Computed minimum direct gaps, crystals that contain gallium

The table gives minimum direct gaps for 10 crystals that contain gallium, calculated with PBEsol+D3(BJ) in Quantum ESPRESSO 7.5. Crystal structures were relaxed with PBEsol before these calculations. Mean atomic mass is taken from the formula rather than calculated.

| crystal | structure | minimum direct gap (eV) | mean atomic mass (u) |
|---|---|---|---|
| AlGaInN3 | P3m1 | 0.795 | 42.26 |
| InGaZnO4 | R3m | 1.185 | 44.85 |
| GaP | zinc blende | 1.810 | 50.35 |
| AlGaInP3 | P3m1 | 1.068 | 50.74 |
| Al2GaIn3P6 | P3m1 | 0.808 | 54.50 |
| GaB3SbAs3 | Pmm2 | 0.286 | 56.08 |
| GaAl3As4 | R3m | 1.146 | 56.29 |
| Al3GaSbAs3 | Pmm2 | 0.784 | 62.15 |
| Ga6As5P | P3m1 | 0.582 | 68.66 |
| AlGaInAs3 | P3m1 | 0.149 | 72.72 |

The smallest minimum direct gap is that of AlGaInAs3, 0.149 eV. The largest is that of GaP, 1.810 eV. As a rule, though with exceptions, a crystal with a higher mean atomic mass here has a smaller minimum direct gap. GaAl3As4 goes against this. Its mean atomic mass is higher than that of AlGaInN3 (56.29 u against 42.26 u), yet its minimum direct gap is larger (1.146 eV against 0.795 eV).